**Sheets that contain sulfur: electron affinity and ionisation energy**

Here we give the electron affinity and ionisation energy of 7 sheets that contain sulfur. The values come from LDA calculations in CP2K. The atomic positions and cells had been relaxed with PBE+D3(BJ) before these runs.

```
crystal              form  electron affinity (eV)  ionisation energy (eV)
SnS2         single layer                    5.51                    6.93
SiSn3S8          2 layers                    5.69                    6.72
ZrSn2S6          2 layers                    6.03                    6.72
InS              4 layers                    5.18                    6.01
Ga3SeS2          3 layers                    4.36                    5.63
Bi2Sb2Te3S3      2 layers                    4.88                    5.27
Sb4Te3S3         2 layers                    4.84                    5.12
```

The ionisation energy is highest for SnS2 (6.93 eV) and lowest for Sb4Te3S3 (5.12 eV). The ionisation energy and the electron affinity tend to rise together. A higher ionisation energy usually comes with a larger electron affinity. Among the departures from this tendency is SnS2. Its ionisation energy of 6.93 eV exceeds the 6.72 eV of ZrSn2S6, whereas its electron affinity (5.51 eV) is smaller than the 6.03 eV found for ZrSn2S6. Split the table in two. The 3 crystals that contain tin have a mean ionisation energy of 6.79 eV. The remaining ones average 5.51 eV.